Listed here are 14 crystals that contain oxygen with their volume per atom and density of states near the Fermi level. The values were calculated with r2SCAN, using the unnamed plane-wave code. The mean atomic mass requires no calculation beyond the formula itself.

| crystal | structure | mean atomic mass (u) | volume per atom (Å³) | DOS within 0.2 eV of the Fermi level (states/eV per atom) |
|---|---|---|---|---|
| TiGaO3 | cubic perovskite | 33.12 | 11.31 | 0.288 |
| LiOsSi2O6 | Fm-3m | 34.93 | 10.94 | 0.280 |
| Ti2O | CdI2 type | 37.24 | 12.11 | 0.323 |
| RuO3 | P6_322 | 37.27 | 10.48 | 0.398 |
| VWO5 | I4mm | 44.97 | 16.43 | 0.317 |
| KCuSbO3 | Imm2 | 45.40 | 13.97 | 0.195 |
| MoGeO2 | R-3m | 50.14 | 11.76 | 0.327 |
| As2SeO2 | I4/mmm | 52.16 | 14.27 | 0.040 |
| SrNb2PbO6 | I-42m | 57.66 | 13.21 | 0.324 |
| SrZnOsO4 | I4mm | 58.18 | 12.90 | 0.398 |
| AlRuBi2O6 | P4/mmm | 64.20 | 11.48 | 0.301 |
| AlFeAu2O4 | R-3m | 67.60 | 11.71 | 0.148 |
| Ba2IrO4 | I4/mmm | 75.84 | 15.34 | 0.496 |
| Hf2CO | P-3m1 | 96.25 | 12.18 | 0.229 |

The density of states near the Fermi level ranges from 0.040 states/eV per atom for As2SeO2 to 0.496 states/eV per atom for Ba2IrO4. No consistent connection between the density of states near the Fermi level and the volume per atom can be seen among these crystals. The densities of states near the Fermi level of Ti2O and VWO5, 0.323 states/eV per atom and 0.317 states/eV per atom, are nearly equal, whereas their volumes per atom, 12.11 Å³ and 16.43 Å³, are distinctly apart.